Computed formation energy and mean nearest-neighbour distance for crystals that contain niobium

This table covers 17 crystals that contain niobium. The formation energy and mean nearest-neighbour distance shown for each were computed with PW91, and the runs were done in VASP 6.6.1.

```
crystal      structure  formation energy (eV/atom)  mean nearest-neighbour distance (Å)
LiTaNbHO6           R3                     -2.3289                                 1.77
NaLiTaNbO6          R3                     -2.7014                                 1.99
Ta2NbN3            P-6                     -1.1764                                 2.09
Sr2ScNbO6       P4/mmm                     -3.1187                                 2.16
Ba2NbRuO6        Fm-3m                     -2.5413                                 2.19
Ba2ScNbO6       P4/mmm                     -3.1079                                 2.20
NbN            WC type                     -1.1109                                 2.25
Ti3Nb3Al2C4      P-3m1                     -0.7590                                 2.27
NbCu         NiAs type                      0.5654                                 2.49
Sr2TiNbS6       P4/mmm                     -1.4414                                 2.58
Nb2VSi5Ge         I4mm                     -0.3395                                 2.65
Nb6AlIr           Pm-3                     -0.3263                                 2.66
Nb3Ir            Pm-3n                     -0.4130                                 2.67
NbAl6W            Cmmm                     -0.2750                                 2.71
Nb2Al         P6_3/mmc                     -0.1968                                 2.71
MgNb2         P6_3/mmc                      0.3230                                 2.77
Nb3W            P4/mmm                     -0.0153                                 2.84
```

The mean nearest-neighbour distance spans from 1.77 Å for LiTaNbHO6 to 2.84 Å for Nb3W. As a rule, the mean nearest-neighbour distance is larger where the formation energy is higher, with some exceptions. Compare NbCu and Nb3Ir. The formation energy is higher for NbCu (0.5654 eV/atom against -0.4130 eV/atom), but the mean nearest-neighbour distance of NbCu is smaller (2.49 Å against 2.67 Å), contrary to the trend.

Keep in mind that such calculations say nothing about whether every one of these crystals can be made, and some are known only from theory.